### Results for crystals of three elements: minimum direct gap and effective electron mass

The table below lists the minimum direct gap and effective electron mass of 14 crystals of three elements, which I calculated with revPBE in Quantum ESPRESSO. The geometries used here come from an earlier relaxation with PBE, which is a different method. Unlike the other values, the mean atomic mass follows from the chemical formula and not from the calculations.

```
crystal    structure  minimum direct gap (eV)  mean atomic mass (u)  electron mass (mₑ)
Zn2TeSe         P3m1                      0.6                    84                0.09
Na3Li3As2       P3m1                      0.7                    30                0.11
Na3Li3Sb2       P3m1                      1.0                    42                0.13
ZnSiN2          P3m1                      0.7                    30                0.22
Cu2PbO2     I4_1/amd                      1.0                    73                0.37
ScAlN2          R-3m                      2.6                    25                0.38
Y2ZnO4           R3m                      2.4                    44                0.41
TaHO2         P4/mmm                      1.7                    53                0.50
ScGaN2          R-3m                      2.7                    36                0.52
Sr2I2O          Cmmm                      2.9                    89                0.67
Ca2I2O          Cmmm                      2.3                    70                0.70
ScInN2          R-3m                      2.4                    47                0.73
Mn2CdO4         Fddd                      1.0                    41                0.94
NbAlO4        I4_1/a                      3.1                    31                1.87
```

Where the effective electron mass is larger, the minimum direct gap is mostly larger as well. Compare Mn2CdO4 and ScAlN2. The effective electron mass is 0.94 mₑ for Mn2CdO4 and 0.38 mₑ for ScAlN2, the minimum direct gap 1.0 eV and 2.6 eV. Here the crystal with the larger effective electron mass has the smaller minimum direct gap, contrary to the trend. If I average the minimum direct gap over the 3 crystals that contain scandium, I get 2.6 eV. For the rest the mean is 1.6 eV. Along ScAlN2 2.6 eV, ScGaN2 2.7 eV, ScInN2 2.4 eV, as the changing element moves down its group, the minimum direct gap shows no steady rise or fall.